## Computed maximum gap near the Fermi level and maximum atomic spin moment for hydrogen vacancies

This table brings together 12 hydrogen vacancies and their maximum gap near the Fermi level and maximum atomic spin moment. The numbers come from HSE06@PBE calculations run in GPAW 26.7.0. All calculations start from crystal structures relaxed with PBEsol.

```
crystal        crystal structure                                                                defect  max. gap near the Fermi level (eV)  max. spin moment of an atom (μB)
KMgH3           cubic perovskite                                           H vacancy, cell of 39 atoms                               2.035                             0.034
LiH                         R-3m  H vacancy, −2.4% biaxial strain in the (111) plane, cell of 53 atoms                               2.068                             0.025
NaAl3H6Se2O14               R-3m                                           H vacancy, cell of 25 atoms                               2.674                             0.432
Sr2H2BrCl                   P4mm                                           H vacancy, cell of 23 atoms                               3.318                             0.041
LiHS                      Pmc2_1                             H vacancy (site 2 of 2), cell of 23 atoms                               2.935                             0.304
Si3H                           –                                    H vacancy, sheet, cell of 31 atoms                               0.995                             0.221
Mg3H3N                     Pm-3m                                           H vacancy, cell of 55 atoms                               2.011                             0.019
BaHCl                     P4/nmm                                           H vacancy, cell of 23 atoms                               3.283                             0.029
PH4F                      P6_3mc                             H vacancy (next to 1 F), cell of 35 atoms                               3.105                             0.341
NaH                    rock salt                                           H vacancy, cell of 31 atoms                               2.449                             0.020
RbH                    rock salt                                           H vacancy, cell of 31 atoms                               2.614                             0.015
Cs2HF                       R-3m                                           H vacancy, cell of 27 atoms                               3.041                             0.013
```

The maximum gap near the Fermi level ranges from 0.995 eV for the H vacancy in Si3H up to 3.318 eV for the H vacancy in Sr2H2BrCl. For these crystals, the maximum atomic spin moment and the maximum gap near the Fermi level appear to vary independently of each other.